**The defect formation energy and maximum gap near the Fermi level of point defects in crystals that contain lead**

The table below lists the defect formation energy and maximum gap near the Fermi level of 8 point defects in crystals that contain lead, all calculated with PBE in ABINIT.

```
crystal     crystal structure                                               defect  defect formation energy (eV)  max. gap near the Fermi level (eV)
NbAlPb2O6              P4/mmm           O vacancy (next to 2 Al), cell of 29 atoms                          4.57                                1.27
TiSnPb2O6                Amm2           O vacancy (next to 2 Ti), cell of 29 atoms                          4.43                                1.26
ZrTiPb2O6                Amm2           O vacancy (next to 2 Ti), cell of 29 atoms                          4.39                                1.22
ZrTi2Pb3O9               Pmm2           Pb vacancy (site 1 of 2), cell of 29 atoms                          4.01                                1.64
PbCO4                  I4_1md            O vacancy (1-fold site), cell of 23 atoms                          3.35                                1.18
BaPbSeS                   R3m                         Se vacancy, cell of 27 atoms                          2.94                                1.08
Mg4SnPbO8               F-43m  O vacancy (next to 3 Mg and 1 Pb), cell of 27 atoms                          1.78                                0.89
SnPb2TeS2                P3m1                     S interstitial, cell of 25 atoms                          1.37                                0.26
```

Crystals with a larger maximum gap near the Fermi level tend to have a higher defect formation energy as well. One exception is the Pb vacancy in ZrTi2Pb3O9. Its maximum gap near the Fermi level of 1.64 eV is larger than the 1.26 eV of the O vacancy in TiSnPb2O6, but its defect formation energy, at 4.01 eV, is lower than that of the O vacancy in TiSnPb2O6, at 4.43 eV.

These defects carry no charge, and their energies are calculated for atoms exchanged with the pure elements.